## Computed volume per atom and formation energy for crystals that contain tungsten

Below are 7 crystals that contain tungsten with their volume per atom and formation energy. The values come from calculations with LDA, run in VASP. Unlike the other values, the mean atomic mass follows directly from the formula.

```
crystal          volume per atom (Å³)  mean atomic mass (u)  formation energy (eV/atom)
Ti2RuWO8 (Cm)                  11.782                    42                     −2.6381
HfNb2WN4 (P2/m)                10.399                    76                     −1.3266
W2F5 (C2/c)                    12.749                    66                     −1.6482
VWC (I-4m2)                    11.442                    82                     −0.2140
WSnS4 (P-6m2)                  19.007                    72                     −0.5165
RbW2O6 (Fd-3m)                 14.993                    61                     −2.4817
TiWO4 (I-4m2)                  10.589                    49                     −2.8047
```

Where the mean atomic mass is higher, the formation energy is mostly higher as well. Compare HfNb2WN4 and WSnS4. The mean atomic mass is higher for HfNb2WN4 (76 u) than for WSnS4 (72 u). The formation energy is lower for HfNb2WN4 (−1.3266 eV/atom) than for WSnS4 (−0.5165 eV/atom).

Measured volumes are usually slightly larger than those from LDA. Measured densities are correspondingly slightly lower.